**A table of minimum direct gaps for crystals that contain aluminium**

The table lists the minimum direct gaps of 11 crystals that contain aluminium, calculated with G0W0@r2SCAN in VASP. All structures were first relaxed with r2SCAN and then used for these calculations. Unlike the other columns, the mean atomic mass comes from the formula, not from the calculations.

```
crystal            minimum direct gap (eV)  mean atomic mass (u)
LiAlO2 (I4_1/amd)                    9.590                 16.48
Ba2TaAlO6 (Fm-3m)                    5.461                 57.86
LiAlS2 (I-42d)                       5.390                 24.51
LiAlSe2 (I-42d)                      4.586                 47.97
AlGaAg2S4 (I-42m)                    2.378                 55.09
Al2Ga3P5 (Imm2)                      2.353                 41.80
AlCu2BSe4 (I-4)                      2.288                 60.10
AlGa2As3 (I-4m2)                     1.977                 65.20
AlIn2AsP2 (Cm)                       1.780                 65.58
AlGa2Sb3 (I-4m2)                     1.295                 88.62
ZrAl2Ru (F-43m)                      0.281                 61.56
```

Crystals with a higher mean atomic mass tend to have a smaller minimum direct gap. Ba2TaAlO6 is an exception: its mean atomic mass is higher than that of Al2Ga3P5 (57.86 u against 41.80 u), yet its minimum direct gap is larger (5.461 eV against 2.353 eV). AlIn2AsP2 and ZrAl2Ru also break the trend: the mean atomic mass of AlIn2AsP2 is higher, at 65.58 u compared with 61.56 u, yet its minimum direct gap is larger, at 1.780 eV compared with 0.281 eV. Of the crystals listed, 3 contain lithium. Their minimum direct gap averages 6.522 eV, that of the others 2.227 eV. LiAlO2 has the largest minimum direct gap in the table, at 9.590 eV, and ZrAl2Ru the smallest, at 0.281 eV.